## Calculated density, formation energy, mean nearest-neighbour distance and net spin moment per atom of crystals of space group I-4m2

Listed below are the density, formation energy, mean nearest-neighbour distance and net spin moment per atom of 9 crystals of space group I-4m2, as calculated with PBEsol in VASP 6.6.1.

```
crystal,density (g/cm³),formation energy (eV/atom),mean nearest-neighbour distance (Å),net moment per atom (μB)
Cu2AgRu,10.455,0.46,2.65,0.2
Ni2PdPt,13.659,-0.02,2.60,0.5
NdFeCoGe2,8.386,-0.56,2.47,0.7
HfCoWSi2,10.745,-0.35,2.45,0.2
CoNi2Pt3Si3,11.010,-0.20,2.40,0.0
Li2LaNdO4,5.074,-2.75,2.31,0.4
Sr4MgCr3O10,5.069,-2.38,2.07,0.4
NbMnO4,4.929,-2.27,1.98,0.6
MnFeB2,6.943,-0.50,1.96,0.7
```

As a tendency, density and formation energy rise together. Entries with a higher density generally show a higher formation energy. For CoNi2Pt3Si3 and Cu2AgRu the tendency is reversed: density 11.010 g/cm³ against 10.455 g/cm³, formation energy -0.20 eV/atom against 0.46 eV/atom, so CoNi2Pt3Si3 has the higher density but the lower formation energy. With a density of 5.074 g/cm³ against 4.929 g/cm³ for NbMnO4, Li2LaNdO4 has the higher density of the two. Here too the tendency fails, since the formation energy of Li2LaNdO4 (-2.75 eV/atom) is lower than that of NbMnO4 (-2.27 eV/atom). The 3 crystals that contain oxygen have a mean density of 5.024 g/cm³. For the others, the mean is 10.200 g/cm³.